Results for crystals that contain fluorine: net spin moment per atom and band gap on the k-point mesh

For 7 crystals that contain fluorine, the table gives the net spin moment per atom and band gap on the k-point mesh. The values come from calculations with r2SCAN, carried out in VASP 6.6.1. The crystal structures had been relaxed beforehand with a different method, PBE+U. Zero stands for any gap under 0.1 eV. The mean atomic mass is not a result of the calculations. It follows directly from the formula.

| crystal | structure | net moment per atom (μB) | gap on the k-point mesh (eV) | mean atomic mass (u) |
|---|---|---|---|---|
| MnBiF6 | Cmme | 0.000 | 1.4 | 47 |
| SrMn2TlF7 | Imma | 0.000 | 3.0 | 49 |
| Sr2Fe2F9 | P2_1 | 0.042 | 0.0 | 35 |
| VCdF5 | Cmcm | 0.286 | 0.8 | 37 |
| BaCrAgF6 | P-31c | 0.333 | 3.1 | 46 |
| NaCaCoF6 | C2/c | 0.445 | 1.0 | 26 |
| V3CrO4F4 | Ama2 | 0.750 | 0.4 | 29 |

The mean atomic mass mostly falls as the net spin moment per atom rises. One exception is BaCrAgF6. Its net spin moment per atom of 0.333 μB exceeds the 0.042 μB of Sr2Fe2F9, but its mean atomic mass (46 u) is higher than that of Sr2Fe2F9 (35 u).

Such calculations cannot establish that all of these crystals can be made. Some of them have only been described on paper.